# Results for films with (100) faces: work function, density of states near the Fermi level and mean nearest-neighbour distance

Below you will find work function, density of states near the Fermi level and mean nearest-neighbour distance of 7 films with (100) faces. The numbers come from PBE calculations run in CP2K.

| crystal | crystal structure | film | work function (eV) | DOS within 0.2 eV of the Fermi level (states/eV per atom) | mean nearest-neighbour distance (Å) |
|---|---|---|---|---|---|
| TaMoN(100) | P4/nmm | 6.2 Å | 3.874 | 0.70 | 2.095 |
| TaW(100) | Cmmm | 12.8 Å | 3.913 | 1.00 | 2.724 |
| PdSn2Pb2(100) | P2/c | 18.1 Å | 3.919 | 0.44 | 2.873 |
| Nb2Mo3(100) | – | 13 Å, Mo at the surface | 4.045 | 0.74 | 2.660 |
| Ti2PdPt(100) | – | 9 Å, Pd at the surface | 4.299 | 1.24 | 2.697 |
| NiRuGe2(100) | P2_1 | 4.8 Å | 4.593 | 0.55 | 2.429 |
| HfCo2Si2(100) | I4/mmm | 7.5 Å | 4.607 | 0.97 | 2.339 |

Of all the crystals listed, PdSn2Pb2(100) has the largest mean nearest-neighbour distance (2.873 Å) and TaMoN(100) the smallest (2.095 Å). Knowing the work function of a crystal here tells you little about its mean nearest-neighbour distance.